Using VASP and optB88-vdW, we obtained the effective electron mass, band gap and effective hole mass of 7 crystals of space group I-4 that contain sulfur, listed in the table that follows. The crystal structures had been relaxed with r2SCAN before these calculations.

| crystal | electron mass (mₑ) | band gap (eV) | hole mass (mₑ) |
|---|---|---|---|
| Li2GaInS4 | 0.3 | 2.53 | 0.7 |
| Na2GaInS4 | 0.3 | 2.23 | 0.7 |
| K2GaInS4 | 0.3 | 2.16 | 0.8 |
| Li2CuPS4 | 1.3 | 2.14 | 1.3 |
| Na2CuPS4 | 0.3 | 2.11 | 1.8 |
| CuAg2PS4 | 0.2 | 1.09 | 0.9 |
| LaLuNb2S8 | 1.3 | 0.96 | 0.9 |

Li2GaInS4 has the largest band gap in the table, at 2.53 eV, and LaLuNb2S8 has the smallest band gap, at 0.96 eV. The effective hole mass and the band gap largely run against each other here: a larger effective hole mass usually comes with a smaller band gap.

Na2CuPS4 and LaLuNb2S8 run against this pattern. Na2CuPS4 has the larger effective hole mass (1.8 mₑ vs. 0.9 mₑ), and still its band gap, 2.11 eV, is larger than the 0.96 eV found for LaLuNb2S8. Going down the group in the series Li2GaInS4 2.53 eV, Na2GaInS4 2.23 eV, K2GaInS4 2.16 eV, the band gap falls at every step. Of the crystals listed, 3 contain indium. Their band gap averages 2.31 eV, against 1.57 eV for the remaining ones.